Table of elastic constant C13 and lattice parameter a for crystals of space group P4/nmm that contain bismuth

Here are 6 crystals of space group P4/nmm that contain bismuth. The columns show elastic constant C13 and lattice parameter a. These are calculated values. The method is r2SCAN, and the program is the unnamed code.

| crystal | C13 (GPa) | a (Å) |
|---|---|---|
| ThBiTe | 43 | 4.5263 |
| RbMgBi | 11 | 4.9761 |
| KMgBi | 12 | 4.9002 |
| LiMgBi | 19 | 4.3373 |
| CsMgBi | 10 | 5.0358 |
| NaMgBi | 14 | 4.7160 |

The elastic constant C13 tends to go against the lattice parameter a. Crystals whose lattice parameter a is larger mostly have an elastic constant C13 that is lower. An exception is ThBiTe compared with LiMgBi. Its lattice parameter a is larger: 4.5263 Å versus 4.3373 Å. Its elastic constant C13 is higher: 43 GPa versus 19 GPa. Among these crystals, CsMgBi has the largest lattice parameter a. LiMgBi has the smallest one.